This table holds calculated distance to the site's neighbours and change in volume per atom for 16 point defects in crystals that contain silicon. I ran the calculations in UPET at the PET-MAD-S 1.6 level.

| crystal | crystal structure | defect | mean distance to neighbours (Å) | change in volume (%) |
|---|---|---|---|---|
| Si5Ge2C3 | Cm | 10% Ga | 1.97 | −0.197 |
| MoSi2C3 | P3m1 | 6.25% In | 2.11 | 2.254 |
| Si3GeSnC3 | P3m1 | 8.33% N | 2.11 | 0.167 |
| Si7Ge | P-4m2 | P-doped, −3% biaxial strain in the (001) plane, cell of 32 atoms | 2.33 | −0.430 |
| SiGe | Cc | 16.7% P | 2.39 | −0.251 |
| Si7Sn | R3m | 3.57% Al | 2.48 | 0.942 |
| SiGe9 | R3m | As-doped, cell of 40 atoms | 2.49 | 0.386 |
| YSi2 | P6/mmm | In-doped, cell of 24 atoms | 2.51 | 2.562 |
| CoAuSi2 | Pmn2_1 | 12.5% Cu | 2.55 | −1.493 |
| Si2Sn | P-3m1 | As-doped, cell of 24 atoms | 2.60 | 0.594 |
| Ni8Si3Ge | Pm | 6.25% Au | 2.65 | 3.684 |
| Si4Sn | C2/m | Bi-doped, cell of 30 atoms | 2.67 | 0.662 |
| WSiGe | I4mm | Nb-doped, cell of 27 atoms | 2.68 | 0.885 |
| ZrCuSi2 | P4/nmm | 25% Hf | 2.85 | −0.858 |
| Ta2Si | I4/mcm | Ag-doped, cell of 24 atoms | 3.03 | 0.027 |
| Sr5Si2Se | P4/mmm | 10% La | 3.13 | 2.352 |

In this table the largest distance to the site's neighbours belongs to Sr5Si2Se with 10% La, with 3.13 Å, and the smallest distance to the site's neighbours to Si5Ge2C3 with 10% Ga, with 1.97 Å. There is no clear tendency linking the distance to the site's neighbours with the change in volume per atom among these crystals. A similar distance to the site's neighbours does not mean a similar change in volume per atom here: As-doped SiGe9 (2.49 Å) and In-doped YSi2 (2.51 Å) have a change in volume per atom of 0.386 % and 2.562 %.